Density and Grüneisen parameter computed for crystals of space group P-4m2

Below are density and Grüneisen parameter of 8 crystals of space group P-4m2. All values were calculated in Quantum ESPRESSO with LDA. With LDA, volumes usually come out a little below measured ones and densities a little above.

| crystal | density (g/cm³) | Grüneisen parameter at 300 K |
|---|---|---|
| Li2Al2SiGe | 2.78 | 1.15 |
| Be2TeS | 4.24 | 0.89 |
| Be2TeSe | 4.93 | 0.88 |
| GaInAs2 | 5.63 | 0.69 |
| AlBP2 | 2.69 | 0.60 |
| In2AsP | 5.36 | 0.59 |
| AlInAs2 | 4.90 | 0.57 |
| Al2AsP | 3.13 | 0.50 |

Density and Grüneisen parameter show no clear relation in this table. Although Be2TeSe and AlInAs2 have almost equal density (4.93 g/cm³, 4.90 g/cm³), the Grüneisen parameter is 0.88 for Be2TeSe and 0.57 for AlInAs2. The Grüneisen parameter is largest for Li2Al2SiGe (1.15) and smallest for Al2AsP (0.50).